For 12 crystals of space group P6/mmm, the densities of states near the Fermi level were computed with r2SCAN. The program used was GPAW. The table summarises the results. It should be mentioned that the crystal structures were taken from an earlier relaxation with PBE. The mean atomic mass given in the table is not a result of the calculations. It follows directly from the chemical formula.

| crystal | DOS within 0.2 eV of the Fermi level (states/eV per atom) | mean atomic mass (u) |
|---|---|---|
| ScCo3P2 | 0.49 | 47.3 |
| PtGe2 | 0.70 | 113.4 |
| HfBe5 | 0.21 | 37.3 |
| ScBe5 | 0.23 | 15.0 |
| Ag2Hg | 0.30 | 138.8 |
| InH2Cl | 0.14 | 38.1 |
| ScH2Cl | 0.06 | 20.6 |
| Zr | 0.87 | 91.2 |
| ZrBe5 | 0.23 | 22.7 |
| ScNi5 | 0.75 | 56.4 |
| FeGe | 0.54 | 64.2 |
| ZnBe5 | 0.18 | 18.4 |

The density of states near the Fermi level ranges from 0.06 states/eV per atom for ScH2Cl to 0.87 states/eV per atom for Zr. Broadly speaking, the density of states near the Fermi level increases with the mean atomic mass in this set, so that a higher mean atomic mass generally means a higher density of states near the Fermi level. Not every crystal fits this picture. For Ag2Hg the mean atomic mass is 138.8 u, which is higher than the 56.4 u of ScNi5, but for ScNi5 the density of states near the Fermi level is 0.75 states/eV per atom, and that of Ag2Hg, 0.30 states/eV per atom, is lower. Of the crystals in the table, 4 contain beryllium. Their mean density of states near the Fermi level is 0.21 states/eV per atom, whereas the remaining crystals have a mean of 0.48 states/eV per atom.